### The mean nearest-neighbour distance, density and minimum direct gap of crystals that contain oxygen

With LDA in SIESTA 5.4.2, the mean nearest-neighbour distance, density and minimum direct gap were calculated for 8 crystals that contain oxygen. The results are listed in the table. The column of mean atomic mass comes from the formula, not from the calculations.

```
crystal,structure,mean nearest-neighbour distance (Å),mean atomic mass (u),density (g/cm³),minimum direct gap (eV)
ZnWO4,P2/c,1.8654,52.20,8.20,2.8
Ga2CuAgO4,P-6m2,1.9343,46.86,6.96,1.3
NaCoO2,R-3m,2.0015,28.48,5.28,0.8
CaZn3O4,I-42m,1.9840,37.53,4.98,1.7
ZnCO3,R-3c,1.4456,25.08,4.68,4.8
Mg2ZrO4,Imma,2.0276,29.12,4.17,3.9
Mg5CdO6,P-6m2,2.0546,27.49,3.88,1.9
KMgBO3,P6_3/mmc,1.7091,20.37,3.18,4.2
```

At the top of the range in density stands ZnWO4, with 8.20 g/cm³. At the bottom stands KMgBO3, with 3.18 g/cm³. The mean atomic mass and the density tend to rise together. A higher mean atomic mass is mostly found with a higher density. CaZn3O4 is an exception. Its mean atomic mass is higher than that of NaCoO2 (37.53 u against 28.48 u). Yet its density, 4.98 g/cm³, is lower than that of NaCoO2, 5.28 g/cm³. CaZn3O4 is less dense than NaCoO2, although its atoms are heavier. This is explained by the room they take up. The volume per atom is 12.523 Å³ for CaZn3O4, against 8.954 Å³ for NaCoO2. Since density is mean atomic mass divided by volume per atom, the larger volume accounts for the difference. A mean density of 3.74 g/cm³ is obtained for the 3 crystals that contain magnesium. The remaining crystals give 6.02 g/cm³.